For 6 crystals of space group P-3 that contain oxygen, the lattice parameter a, effective hole mass and minimum direct gap were computed with PBEsol using VASP, and the results are collected in the following table.

\begin{tabular}{lrrr}
\hline
crystal & a (Å) & hole mass (mₑ) & minimum direct gap (eV) \\
\hline
Mg4Ta2O9 & 5.1806 & 1.302 & 0.71 \\
CsSbP2O8 & 4.8531 & 2.318 & 3.29 \\
K2TeO3 & 6.2834 & 2.098 & 3.69 \\
K3NaTe2O6 & 6.1095 & 1.942 & 3.77 \\
BaSc2Si2O8 & 5.5008 & 5.715 & 4.67 \\
Ba3Si6N2O12 & 7.5081 & 1.827 & 4.94 \\
\hline
\end{tabular}

The smallest minimum direct gap was calculated for Mg4Ta2O9, 0.71 eV, whereas Ba3Si6N2O12 reaches the largest minimum direct gap in the set, 4.94 eV. The lattice parameters a roughly follow the minimum direct gaps, with the larger lattice parameters a found mostly among the crystals of larger minimum direct gap. Compare BaSc2Si2O8 and K2TeO3: the minimum direct gap is larger for BaSc2Si2O8 (4.67 eV against 3.69 eV), whereas the lattice parameter a of BaSc2Si2O8 is smaller (5.5008 Å against 6.2834 Å). This does not follow the tendency.

Some of these crystals exist only on paper, and calculations of this kind do not indicate whether the others can be made.